Calculated density, lattice parameter c, minimum direct gap and mean nearest-neighbour distance are given for 9 crystals of space group P-4m2. The calculations were done with RPBE in Quantum ESPRESSO.

| crystal | density (g/cm³) | c (Å) | minimum direct gap (eV) | mean nearest-neighbour distance (Å) |
|---|---|---|---|---|
| LuNbO4 | 7.966 | 5.4115 | 2.1 | 2.0621 |
| GaAlN2 | 4.562 | 4.4861 | 2.7 | 1.9297 |
| ScAlN2 | 3.265 | 4.6972 | 3.0 | 1.9877 |
| MgZnO2 | 4.005 | 4.5990 | 2.0 | 2.0096 |
| AlBN2 | 3.319 | 4.1449 | 3.2 | 1.7057 |
| GaInN2 | 6.274 | 4.8664 | 0.2 | 2.0533 |
| LuTaO4 | 10.139 | 5.3946 | 2.9 | 2.0661 |
| NbAlO4 | 4.960 | 5.2798 | 2.2 | 1.9110 |
| YTaO4 | 7.752 | 5.5053 | 2.9 | 2.1026 |

Crystals with a higher density mostly have a larger lattice parameter c as well. This is a tendency, not a strict rule. Against this tendency, the lattice parameter c of GaAlN2 (4.4861 Å) is smaller than that of ScAlN2 (4.6972 Å), although GaAlN2 has a higher density (4.562 g/cm³ against 3.265 g/cm³). The lattice parameter c ranges from 4.1449 Å for AlBN2 to 5.5053 Å for YTaO4. If only the 5 crystals that contain oxygen are taken, the mean lattice parameter c is 5.2380 Å. For the others, the mean is 4.5487 Å.